Films with (0001) faces, with calculated density of states near the Fermi level and work function

This table holds calculated density of states near the Fermi level and work function for 8 films with (0001) faces. The method was PBE, and the program GPAW. The crystal structures had been relaxed beforehand with a different method, PBEsol.

\begin{tabular}{lrrrr}
\hline
crystal & crystal structure & film & DOS within 0.2 eV of the Fermi level (states/eV per atom) & work function (eV) \\
\hline
CuRh(0001) & – & 8 Å, Rh at the surface & 0.99 & 5.49 \\
Mn3Sn(0001) & P6\_3/mmc & 8.5 Å & 1.09 & 4.43 \\
CrWSn4(0001) & – & 10 Å, W at the surface & 0.70 & 4.25 \\
Li2AuP(0001) & P6\_3/mmc & 7.7 Å & 0.10 & 1.70 \\
Al2Ni2Pt(0001) & – & 10 Å, Pt at the surface & 0.52 & 4.50 \\
CoCu(0001) & – & 8 Å, Cu at the surface & 0.52 & 4.94 \\
Ti(0001) & P6/mmm & 7.5 Å & 1.52 & 3.72 \\
TaSiGe(0001) & P3\_212 & 8.9 Å & 0.70 & 4.25 \\
\hline
\end{tabular}

A plot of the density of states near the Fermi level against the work function for these crystals would show no clear trend. The density of states near the Fermi level ranges from 0.10 states/eV per atom for Li2AuP(0001) to 1.52 states/eV per atom for Ti(0001).